## Lattice parameter a and density across crystals of space group P6/mmm

Below are lattice parameter a and density of 7 crystals of space group P6/mmm. The values come from PBE+D3(BJ) calculations run in Quantum ESPRESSO 7.5. Mean atomic mass is not a calculated result. It follows from the formula.

| crystal | a (Å) | mean atomic mass (u) | density (g/cm³) |
|---|---|---|---|
| LiC12 | 4.2858 | 11.6 | 2.3 |
| LiGa2 | 4.3395 | 48.8 | 5.0 |
| CaCu5 | 4.9757 | 59.6 | 6.9 |
| CaGa2 | 4.3749 | 59.8 | 4.7 |
| CaZn5 | 5.2680 | 61.2 | 6.1 |
| La2O3 | 6.3336 | 65.2 | 4.7 |
| Ag2Hg | 4.7487 | 138.8 | 12.4 |

At the top of the lattice parameter a range is La2O3 with 6.3336 Å. At the bottom is LiC12 with 4.2858 Å. Crystals with a higher mean atomic mass mostly have a larger lattice parameter a as well. Ag2Hg and CaZn5 go against this tendency. Ag2Hg has the higher mean atomic mass (138.8 u against 61.2 u), yet its lattice parameter a is smaller: 4.7487 Å against 5.2680 Å.